## Selected crystals that contain rubidium and their calculated formation energy, shear modulus and Debye temperature

The following table presents the formation energy, shear modulus and Debye temperature of 14 crystals that contain rubidium, as calculated with PET-OMat-S using UPET.

```
crystal                     formation energy (eV/atom)  shear modulus (GPa)  elastic Debye temperature (K)
RbAl6Au4 (P-6m2)                               -0.3642                33.58                          252.8
RbOs2S6 (Fd-3m)                                -0.1309                29.44                          279.2
CsRb2Ga9 (I-4m2)                               -0.1555                20.14                          224.6
RbGeBr3 (cubic perovskite)                     -1.1964                10.86                          172.2
Rb2Ge2I3Cl3 (Pmmm)                             -1.1484                10.53                          169.8
RbNdMgHg (F-43m)                                0.1211                 9.54                          134.3
RbHgBr3 (cubic perovskite)                     -1.0730                 7.66                          127.4
Rb2TaCl6 (Fm-3m)                               -1.8234                 5.54                          135.5
Rb2Pt3Se4 (Fmmm)                               -0.6758                 5.32                           96.7
Rb2WI6 (Fm-3m)                                 -0.8281                 4.70                           93.9
Rb2Pt3Se2S2 (Fmm2)                             -0.6920                 4.32                           90.7
CsRbICl (P4mm)                                 -1.8417                 4.21                          104.2
CsRbSn4Br5Cl5 (P1)                             -1.3304                 4.13                          105.7
RbKBaSr5 (Amm2)                                 0.1095                 3.82                          106.8
```

Among the crystals in the table, RbOs2S6 has the highest Debye temperature, at 279.2 K, and Rb2Pt3Se2S2 has the lowest Debye temperature, at 90.7 K. The shear modulus and the Debye temperature vary largely in the same direction: a higher shear modulus usually coincides with a higher Debye temperature. Rb2WI6 and RbKBaSr5 do not follow the tendency. The shear modulus is 4.70 GPa for Rb2WI6 and 3.82 GPa for RbKBaSr5, so higher for Rb2WI6, while the Debye temperature of Rb2WI6 (93.9 K) is lower than that of RbKBaSr5 (106.8 K).